Crystals that contain tungsten: maximum zone-centre phonon frequency without LO shift, density of states near the Fermi level and shear modulus

The table below lists maximum zone-centre phonon frequency without LO shift, density of states near the Fermi level and shear modulus for 11 crystals that contain tungsten. All values are calculated, using PBEsol in the unnamed plane-wave code.

| crystal | max. phonon at Γ, no LO shift (cm⁻¹) | DOS within 0.2 eV of the Fermi level (states/eV per atom) | shear modulus (GPa) |
|---|---|---|---|
| W3Mo2C5 (P-6m2) | 745.07 | 0.178 | 286.75 |
| CrW3C2N2 (Fmm2) | 731.98 | 0.378 | 248.81 |
| HfVWC3 (P3m1) | 667.13 | 0.457 | 195.94 |
| WMoSi2Ge2 (Cmmm) | 394.45 | 0.148 | 173.27 |
| Ta2WMoP4 (Pmm2) | 427.47 | 0.379 | 141.07 |
| HfAl2W3C2 (P3m1) | 694.08 | 0.388 | 124.60 |
| TaWMo2 (Cmm2) | 251.29 | 0.444 | 120.97 |
| CuIrW2 (Pmm2) | 229.65 | 0.642 | 120.87 |
| WSiGe (F222) | 345.62 | 0.408 | 102.26 |
| Zr2Ta2ReW (C2/m) | 255.70 | 0.613 | 77.99 |
| ZrTi2WGe4 (I-4m2) | 309.07 | 0.566 | 37.76 |

Crystals with a higher density of states near the Fermi level mostly have a lower maximum zone-centre phonon frequency without LO shift. It's a tendency, not a rule. The trend breaks for HfAl2W3C2 and WMoSi2Ge2. Their densities of states near the Fermi level are 0.388 states/eV per atom and 0.148 states/eV per atom, their maximum zone-centre phonon frequencies without LO shift 694.08 cm⁻¹ and 394.45 cm⁻¹. So HfAl2W3C2 has the higher density of states near the Fermi level but a higher maximum zone-centre phonon frequency without LO shift. Compare CrW3C2N2 and Ta2WMoP4. Their densities of states near the Fermi level are close, 0.378 states/eV per atom and 0.379 states/eV per atom. Their maximum zone-centre phonon frequencies without LO shift, 731.98 cm⁻¹ and 427.47 cm⁻¹, are clearly apart. The 4 crystals that contain molybdenum have a mean density of states near the Fermi level of 0.287 states/eV per atom. The others average 0.493 states/eV per atom. The density of states near the Fermi level ranges from 0.148 states/eV per atom for WMoSi2Ge2 to 0.642 states/eV per atom for CuIrW2.